### Calculated maximum shift of a host atom, outward shift of the neighbours and defect formation energy of point defects in crystals that contain aluminium

For 12 point defects in crystals that contain aluminium, the maximum shift of a host atom, outward shift of the neighbours and defect formation energy were calculated with PET-OMat-S using UPET, and the results are given below.

| crystal | crystal structure | defect | max. shift of a host atom (Å) | mean outward shift of neighbours (Å) | defect formation energy (eV) |
|---|---|---|---|---|---|
| Al5GaAs6 | Cm | As vacancy (site 4 of 6), cell of 35 atoms | 0.21 | -0.2 | 3.4 |
| Al2GaInO6 | R3 | Al vacancy (site 1 of 2), cell of 39 atoms | 0.41 | 0.2 | 11.3 |
| ZrAl3 | I4/mmm | Zr-on-Al antisite (site 2 of 3), cell of 32 atoms | 0.06 | 0.0 | 0.1 |
| AlIr | CsCl type | Al vacancy, cell of 31 atoms | 0.06 | 0.0 | 1.8 |
| AlGaS3 | Cm | Al vacancy (4-fold site), cell of 29 atoms | 0.75 | -0.1 | 4.7 |
| Sc2AlN3 | I4/mmm | Sc vacancy, cell of 29 atoms | 0.37 | 0.1 | 8.8 |
| TaNbAl6 | C2/m | Ta-on-Al antisite (next to 8 Al, 3 Nb and 1 Ta), cell of 24 atoms | 0.06 | 0.0 | 1.4 |
| TiAl | P4/mmm | Ti-on-Al antisite, cell of 32 atoms | 0.03 | 0.0 | 0.0 |
| TiNbAl12W2 | Pmmm | Nb-on-W antisite, cell of 32 atoms | 0.03 | 0.0 | -1.1 |
| Al3In2Sb5 | R3m | In-on-Al antisite (site 1 of 3), cell of 30 atoms | 0.15 | 0.1 | 0.0 |
| AlGaO3 | R3m | Al vacancy (6-fold site), cell of 39 atoms | 0.29 | 0.2 | 10.5 |
| AlB5N6 | R3 | N vacancy (site 1 of 4), cell of 47 atoms | 0.13 | 0.1 | 5.4 |

- The mean maximum shift of a host atom is 0.41 Å for the 4 crystals that contain gallium and 0.11 Å for the others.
- Where the maximum shift of a host atom is larger, the defect formation energy is mostly higher too.
- The Al vacancy in AlGaS3 and the Al vacancy in AlGaO3 go against this tendency. The maximum shift of a host atom of the Al vacancy in AlGaS3 is larger (0.75 Å against 0.29 Å), yet its defect formation energy is lower: 4.7 eV against 10.5 eV.

The energies listed are for neutral defects. The pure elements serve as the source and sink of exchanged atoms.